# Minimum direct gaps for a set of crystals that contain gallium

The table below gives minimum direct gaps for 8 crystals that contain gallium, calculated with PBEsol+D3(BJ)+SOC using GPAW. The atomic positions and cell shapes were taken from a prior relaxation with PBE+D3(BJ). The mean atomic mass in the table is not a result of the calculations. It follows directly from the formula.

| crystal | structure | mean atomic mass (u) | minimum direct gap (eV) |
|---|---|---|---|
| GaSe | P-6m2 | 74.3 | 0.68 |
| GaS | R-3m | 50.9 | 1.40 |
| GaS | P-6m2 | 50.9 | 1.53 |
| Ga2TeSe | R3m | 86.5 | 0.27 |
| GaSe | P6_3/mmc | 74.3 | 0.75 |
| GaIn3Se2S2 | P3m1 | 79.5 | 0.47 |
| GaS | P6_3/mmc | 50.9 | 1.57 |
| GaAsP2 | Cm | 51.6 | 0.58 |

The minimum direct gap ranges from 0.27 eV for Ga2TeSe to 1.57 eV for GaS (P6_3/mmc). The mean atomic mass and the minimum direct gap mostly move in opposite directions: a higher mean atomic mass usually comes with a smaller minimum direct gap. GaSe (P6_3/mmc) and GaAsP2 are an example where the tendency fails: the mean atomic mass of GaSe (P6_3/mmc) is higher (74.3 u against 51.6 u), and still its minimum direct gap, 0.75 eV, is larger than the 0.58 eV found for GaAsP2. GaS (P-6m2) and GaAsP2 have nearly the same mean atomic mass (50.9 u and 51.6 u) but clearly different minimum direct gaps: 1.53 eV and 0.58 eV. Averaging the minimum direct gap over the 4 crystals that contain selenium gives 0.54 eV. The same average over the other crystals gives 1.27 eV.